### Mean nearest-neighbour distance, work function and surface energy in a set of films that contain aluminium

For 6 films that contain aluminium, the mean nearest-neighbour distance, work function and surface energy were calculated with PBEsol using GPAW, and the results are given below.

```
crystal	crystal structure	film	mean nearest-neighbour distance (Å)	work function (eV)	surface energy (J/m²)
Al3Co2(100)	C2/m	11.1 Å	2.37	4.1	1.5
Al2Cu(101)	I4/mcm	3.8 Å	2.47	4.5	1.3
AlGaCu(110)	half-Heusler	6.1 Å	2.49	4.5	1.3
NbAl12(001)	Im-3	7.6 Å	2.71	4.2	1.2
BaAl4(100)	I4/mmm	13.6 Å	2.83	3.5	0.9
AlCd(10-10)	R-3m	5.1 Å	2.74	4.0	0.6
```

The surface energy of Al3Co2(100), 1.5 J/m², is the highest value in the table, and that of AlCd(10-10), 0.6 J/m², is the lowest. The mean nearest-neighbour distance and the surface energy tend to move in opposite directions: a larger mean nearest-neighbour distance usually goes with a lower surface energy. An exception is BaAl4(100), whose mean nearest-neighbour distance of 2.83 Å is larger than that of AlCd(10-10) (2.74 Å), while its surface energy, 0.9 J/m², is higher than that of AlCd(10-10), 0.6 J/m².